The following table lists 13 point defects in crystals that contain magnesium together with their outward shift of the neighbours and gap between filled and empty levels, values that were obtained from PBEsol calculations carried out in VASP.

```
crystal    crystal structure                                                                                               defect  mean outward shift of neighbours (Å)  gap between filled and empty levels (eV)
MgZnO2                Pmc2_1                                                            O vacancy (site 2 of 2), cell of 31 atoms                                 -0.09                                     2.168
MgZn2O3                 P31m                                                           O vacancy (next to 4 Zn), cell of 35 atoms                                 -0.21                                     2.079
Mg3TeSe2               P-3m1                                                                  Se-on-Te antisite, cell of 54 atoms                                 -0.12                                     0.573
MgF2                P4_2/mnm                                                                          F vacancy, cell of 23 atoms                                  0.01                                     0.563
Mg3ZnF8                 Immm                                                            F vacancy (site 2 of 3), cell of 35 atoms                                 -0.06                                     0.507
MgCdTe2                  R3m  Cd-on-Te antisite (next to 3 Cd and 1 Mg), −2% biaxial strain in the (0001) plane, cell of 28 atoms                                 -0.17                                     0.227
MgTiS3                    Cm                                                  S vacancy (next to 3 Mg and 1 Ti), cell of 29 atoms                                  0.34                                     0.108
MgZn3SeS3                R3m                                                           Zn vacancy (next to 4 S), cell of 31 atoms                                 -0.01                                     0.000
Mg2Ge           antifluorite                                                                  Ge-on-Mg antisite, cell of 24 atoms                                  0.00                                     0.000
Mg2SiGeN4                 Pc                                                           Mg vacancy (site 1 of 2), cell of 31 atoms                                  0.17                                     0.000
MgHg2Te3                P3m1                                                                  Hg-on-Mg antisite, cell of 24 atoms                                  0.03                                     0.000
LiMgN                   Pnma                                                                  Mg-on-Li antisite, cell of 24 atoms                                  0.04                                     0.000
Mg3H3N                 Pm-3m                                                                          N vacancy, cell of 55 atoms                                  0.02                                     0.000
```

In most cases, a crystal whose gap between filled and empty levels is larger than that of another has the smaller outward shift of the neighbours of the two, though some pairs depart from this pattern. The S vacancy in MgTiS3 runs against this tendency: its gap between filled and empty levels of 0.108 eV is larger than that of the Zn vacancy in MgZn3SeS3 (0.000 eV), yet its outward shift of the neighbours, 0.34 Å, is larger than the -0.01 Å found for the Zn vacancy in MgZn3SeS3. Within this set, the S vacancy in MgTiS3 has the largest outward shift of the neighbours, at 0.34 Å, whereas the O vacancy in MgZn2O3 has the smallest outward shift of the neighbours, at -0.21 Å.